Band gap, volume per atom and density of crystals with the antifluorite structure

Table 1 gives calculated values of band gap, volume per atom and density for 9 crystals with the antifluorite structure. The calculations used AM05 and were run in VASP. The mean atomic mass requires no calculation beyond the formula of each crystal.

```
crystal  band gap (eV)  mean atomic mass (u)  volume per atom (Å³)  density (g/cm³)
Cu2O               0.0                  47.7                  10.9            7.283
Zn2Si              0.0                  52.9                  16.4            5.364
Rb2Se              1.9                  83.3                  43.5            3.183
K2Se               2.2                  52.4                  38.0            2.289
Li2S               3.3                  15.3                  15.4            1.649
Li2O               4.9                  10.0                   8.2            2.019
In2Pt              0.0                 141.6                  21.5           10.918
Li2Se              2.9                  31.0                  17.9            2.868
Rb2O               1.5                  62.3                  25.9            3.993
```

Crystals with a larger volume per atom tend to have a higher mean atomic mass. K2Se runs against this tendency when compared with In2Pt. Its volume per atom is larger, with 38.0 Å³ as opposed to 21.5 Å³. Its mean atomic mass, however, is lower, with 52.4 u as opposed to 141.6 u.

Across the table, the volume per atom is largest for Rb2Se and smallest for Li2O. The two values are 43.5 Å³ and 8.2 Å³. A mean volume per atom of 33.1 Å³ is found for the 3 crystals that contain selenium. The other crystals give a mean of 16.4 Å³.